Band gaps across crystals of space group P6_3/mmc

Here we turn to 8 crystals of space group P6_3/mmc. Their band gaps, as calculated with SCAN+rVV10 in VASP 6.6.1, are listed in the table that follows. The starting point for these calculations was a set of structures already relaxed with r2SCAN. The mean atomic mass in the table is not a result of the calculations but follows directly from the formula.

```
crystal,band gap (eV),mean atomic mass (u)
Ag,0.00,107.87
GaRu3Ge2,0.00,86.37
Hf2S,0.00,129.68
ScTl3C3,0.00,99.16
ScAl3C3,0.25,23.13
ZnMoN2,0.43,47.34
ScIn3C3,0.54,60.78
ScGa3C3,0.60,41.45
```

On the whole, crystals with a higher mean atomic mass tend to have a smaller band gap, although the trend is not without exceptions. The tendency does not hold for ScIn3C3 and ScAl3C3. With a higher mean atomic mass (60.78 u against 23.13 u), ScIn3C3 still has a larger band gap (0.54 eV against 0.25 eV). Along ScAl3C3 0.25 eV, ScGa3C3 0.60 eV, ScIn3C3 0.54 eV, ScTl3C3 0.00 eV, where only one element changes and it descends its group, the band gap shows no consistent rise or fall.